# A table of point defects in crystals that contain oxygen with their change in volume per atom and distance to the site's neighbours

We calculated the change in volume per atom and distance to the site's neighbours for 15 point defects in crystals that contain oxygen with MACE-MPA-0 in MACE. The results are given in the table.

| crystal | crystal structure | defect | change in volume (%) | mean distance to neighbours (Å) |
|---|---|---|---|---|
| La2O3 | P-3m1 | Ba-doped, cell of 30 atoms | 2.880 | 2.760 |
| ScGa2InO6 | R3 | 12.5% Sn | 1.763 | 2.107 |
| ZrHfSi2O8 | I-4 | Ge-doped, cell of 24 atoms | 1.670 | 1.780 |
| Ba2TiSnO6 | Fm-3m | Sb-doped, cell of 40 atoms | 1.645 | 2.012 |
| LuYTa2O8 | C2 | Hf-doped, cell of 24 atoms | 1.384 | 2.020 |
| Ir3RuO8 | Cmmm | 12.5% F | 1.383 | 2.118 |
| SiO2 | C2 | 12.5% Sb | 1.368 | 2.014 |
| Al2O3 | R-3 | F-doped, cell of 40 atoms | 1.156 | 2.129 |
| La6In2CO | P4/mmm | 3.33% Ba | 0.864 | 2.860 |
| RbLiTa2O6 | Pmm2 | 8.33% F | 0.755 | 2.285 |
| MgZnSn4O10 | Amm2 | In-doped, cell of 48 atoms | 0.506 | 2.192 |
| Sr3Sn2O7 | Cmcm | Sb-doped, cell of 24 atoms | 0.218 | 2.037 |
| Mg6ZnCrO8 | P4/mmm | N-doped, cell of 32 atoms | -0.242 | 2.078 |
| HfGe2SnO8 | I-4 | Al-doped, cell of 48 atoms | -0.266 | 1.824 |
| Sr2TiNbO6 | I4/m | 12.5% Y | -0.890 | 2.754 |

Comparing the columns for distance to the site's neighbours and change in volume per atom revealed no clear tendency in either direction. For Ba-doped La2O3 and Sr2TiNbO6 with 12.5% Y, the distance to the site's neighbours hardly differed (2.760 Å against 2.754 Å), yet the change in volume per atom was 2.880 % for the first and -0.890 % for the second.